Values of effective hole mass and band gap for crystals that contain zirconium

This table contains calculated effective hole mass and band gap for 12 crystals that contain zirconium. Method: optB88-vdW. Code: SIESTA. The geometries were taken from a prior relaxation with PBEsol. The column of mean atomic mass is obtained directly from the composition.

| crystal | structure | hole mass (mₑ) | band gap (eV) | mean atomic mass (u) |
|---|---|---|---|---|
| Zr2HfTiO8 | I-42m | 1.58 | 3.43 | 45 |
| BaSrZrTiO6 | Pmmm | 1.38 | 2.31 | 46 |
| ZrHf2Si3N8 | P1 | 1.54 | 2.66 | 46 |
| Ca2ZrPbO6 | Fm-3m | 1.33 | 2.88 | 47 |
| BaSrZr2O6 | Amm2 | 1.32 | 3.26 | 50 |
| Zr2HfSnO8 | I-42m | 1.53 | 3.72 | 51 |
| Sr2ZrHfO6 | I4/m | 2.35 | 3.91 | 54 |
| Sr2ZrPbO6 | Fm-3m | 1.30 | 2.63 | 57 |
| ZrSn2PbO6 | Fm-3m | 0.48 | 1.86 | 63 |
| ZrTi2Pb3O9 | P4mm | 0.52 | 1.70 | 64 |
| ZrSn2Pb3O9 | P4mm | 1.12 | 1.68 | 73 |
| ZrHf2Pb3O9 | P4mm | 0.60 | 2.24 | 81 |

- A larger effective hole mass mostly goes with a larger band gap in these crystals.
- Counter to this, BaSrZrTiO6 combines a larger effective hole mass than BaSrZr2O6 (1.38 mₑ against 1.32 mₑ) with a smaller band gap (2.31 eV against 3.26 eV).
- Another exception concerns ZrSn2Pb3O9 and ZrSn2PbO6. Although ZrSn2Pb3O9 has a larger effective hole mass than ZrSn2PbO6 (1.12 mₑ against 0.48 mₑ), its band gap is smaller: 1.68 eV against 1.86 eV.